Here we collect calculated values of the elastic constant C12, Debye temperature and mean nearest-neighbour distance for 12 crystals that contain caesium. Every value comes from PET-OMat-S calculations run in UPET 0.3.1.

| crystal | C12 (GPa) | elastic Debye temperature (K) | mean nearest-neighbour distance (Å) |
|---|---|---|---|
| CsK3Cl4 (R-3m) | 8 | 189.62 | 3.2505 |
| CsSnBr3 (cubic perovskite) | 7 | 140.23 | 3.1953 |
| CsPbCl3 (cubic perovskite) | 8 | 153.45 | 3.1047 |
| Cs2AgSbBr6 (Fm-3m) | 18 | 131.26 | 3.0703 |
| Cs2SnPbCl6 (P4/mmm) | 9 | 160.48 | 3.0611 |
| CsSnCl3 (cubic perovskite) | 9 | 169.12 | 3.0511 |
| Cs2CuPbBr6 (Fm-3m) | 21 | 125.52 | 2.9204 |
| CsMg4P3 (P4/mmm) | 16 | 298.47 | 2.7345 |
| CsSnF3 (cubic perovskite) | 25 | 227.53 | 2.6002 |
| CsCu4As3 (P4/mmm) | 18 | 204.69 | 2.5849 |
| CsAlO2 (Fd-3m) | 72 | 404.69 | 2.1830 |
| CsAlC2O6 (R-3) | 27 | 410.93 | 1.5362 |

The elastic constant C12 and the mean nearest-neighbour distance tend to move in opposite directions: a higher elastic constant C12 mostly goes with a smaller mean nearest-neighbour distance. The trend does not hold for Cs2AgSbBr6 and CsSnCl3. Although the elastic constant C12 of Cs2AgSbBr6 is higher (18 GPa against 9 GPa), its mean nearest-neighbour distance of 3.0703 Å is larger than the 3.0511 Å of CsSnCl3. The highest elastic constant C12 in the table belongs to CsAlO2, at 72 GPa, and the lowest to CsSnBr3, at 7 GPa. The series CsSnF3 25 GPa, CsSnCl3 9 GPa, CsSnBr3 7 GPa replaces one element by the next one down its group, and the elastic constant C12 drops each time.